Crystals with the hcp structure compared by density and lattice parameter a

We ran PBE+D3(BJ) calculations in VASP 6.6.1 for 10 crystals with the hcp structure, and the table gives their density and lattice parameter a.

```
crystal  density (g/cm³)   a (Å)
Zn                  7.61  2.6206
Al                  2.81  2.7956
Ag                 10.58  2.8831
Li                  0.63  2.9531
Cd                  8.78  3.0408
Mg                  1.87  3.1494
Sn                  7.43  3.3818
Bi                 11.49  3.4350
Tl                 11.47  3.5322
As                  6.27  3.5912
```

The lattice parameters a do not follow the densities in any recognisable pattern. The largest lattice parameter a in the table belongs to As, at 3.5912 Å. At the other end is Zn, with 2.6206 Å.